Below are the maximum gap near the Fermi level and maximum atomic spin moment of 10 point defects in crystals that contain gallium. They come from PBEsol calculations in SIESTA 5.4.2.

```
crystal,crystal structure,defect,max. gap near the Fermi level (eV),max. spin moment of an atom (μB)
GaInN2,P3m1,"In vacancy (site 1 of 2), +2.4% biaxial strain in the (0001) plane, cell of 31 atoms",0.216,0.68
GaN,wurtzite,"N interstitial, cell of 37 atoms",0.415,0.54
Sr6GaN5,P6_3/mcm,"Sr vacancy, cell of 23 atoms",0.654,0.48
ZnGa2O4,spinel,"Zn vacancy, cell of 27 atoms",2.431,0.42
LiGaSeS,Pmn2_1,"Pb-doped, cell of 32 atoms",0.865,0.34
ScAlGa2N4,P-42m,"Cd-doped, cell of 32 atoms",2.243,0.15
Ga3AsP2,I-4m2,"Ga vacancy (next to 4 P), cell of 29 atoms",1.143,0.14
Sc2GaInO6,R3,"Cd-doped, cell of 40 atoms",3.092,0.12
Al2GaInO6,R3,"Zn-doped, cell of 40 atoms",2.922,0.09
AlGaAg2O4,P-3m1,"Zn-doped, cell of 32 atoms",0.878,0.09
```

The largest maximum gap near the Fermi level in the table belongs to Cd-doped Sc2GaInO6 (3.092 eV). The smallest maximum gap near the Fermi level belongs to the In vacancy in GaInN2 (0.216 eV). Crystals with a larger maximum gap near the Fermi level tend to have a smaller maximum atomic spin moment. Compare the Zn vacancy in ZnGa2O4 with Zn-doped AlGaAg2O4. The maximum gap near the Fermi level of the Zn vacancy in ZnGa2O4 is larger, at 2.431 eV against 0.878 eV. But its maximum atomic spin moment is larger, at 0.42 μB against 0.09 μB. Pb-doped LiGaSeS and Zn-doped AlGaAg2O4 nearly match in maximum gap near the Fermi level: 0.865 eV against 0.878 eV. In maximum atomic spin moment they do not: 0.34 μB against 0.09 μB. For the 4 crystals that contain oxygen, the maximum gap near the Fermi level averages 2.331 eV. The remaining crystals average 0.923 eV.